The following table summarises the outward shift of the neighbours and density of states near the Fermi level of 6 point defects in crystals that contain platinum, each calculated with PBEsol as implemented in Quantum ESPRESSO.

```
crystal      crystal structure                                               defect  mean outward shift of neighbours (Å)  DOS within 0.4 eV of the Fermi level (states/eV per atom)
HgPt10Si2Pb               Pmmm                         Si vacancy, cell of 27 atoms                                 -0.08                                                      0.633
PdPtSi                   I-4m2                         Pd vacancy, cell of 23 atoms                                 -0.11                                                      0.393
PtMoO4                    Cmmm  O vacancy (next to 1 Mo and 2 Pt), cell of 23 atoms                                 -0.04                                                      0.322
LiIn2Pt                Heusler                         Pt vacancy, cell of 31 atoms                                 -0.08                                                      0.253
Pt2SiGe                   P4mm                  Pt-on-Ge antisite, cell of 32 atoms                                  0.12                                                      0.219
LiAl2Pt                Heusler                  Al-on-Li antisite, cell of 32 atoms                                  0.07                                                      0.209
```

The outward shift of the neighbours is largest for the Pt-on-Ge antisite in Pt2SiGe (0.12 Å) and smallest for the Pd vacancy in PdPtSi (-0.11 Å). In most cases, a higher density of states near the Fermi level goes together with a smaller outward shift of the neighbours. The Si vacancy in HgPt10Si2Pb is an exception to this trend: its density of states near the Fermi level is higher than that of the Pd vacancy in PdPtSi (0.633 states/eV per atom against 0.393 states/eV per atom), yet its outward shift of the neighbours is larger (-0.08 Å against -0.11 Å).